# Densities of states near the Fermi level of crystals of three elements

We calculate the densities of states near the Fermi level of 10 crystals of three elements with LDA, running VASP, and collect the results in this table. We take the crystal structures from relaxations carried out with r2SCAN. We derive the mean atomic mass from the chemical formula, not from the calculations.

```
crystal    structure  DOS within 0.2 eV of the Fermi level (states/eV per atom)  mean atomic mass (u)
Cd3HgSe4        R-3m                                                       0.42                106.71
TiPdSi2       P2_1/m                                                       0.35                 52.61
Ti2AlW      P4_2/mmc                                                       1.50                 76.64
CaNiGe        P4/nmm                                                       0.72                 57.13
In2SbP           R3m                                                       0.06                 95.59
InAlSb2         Amm2                                                       0.46                 96.33
Zr2MoN      P6_3/mmc                                                       1.07                 73.10
Cs2TaBr6       Fm-3m                                                       1.09                102.91
LaCuO3          R-3c                                                       0.27                 50.09
Ni3Cu3Sn2        R3m                                                       0.45                 75.52
```

The density of states near the Fermi level ranges from 0.06 states/eV per atom for In2SbP to 1.50 states/eV per atom for Ti2AlW. The mean atomic mass and the density of states near the Fermi level show no clear relation in this table. With mean atomic masses of 76.64 u and 75.52 u, Ti2AlW and Ni3Cu3Sn2 are almost alike in this respect. Their densities of states near the Fermi level, 1.50 states/eV per atom and 0.45 states/eV per atom, are not.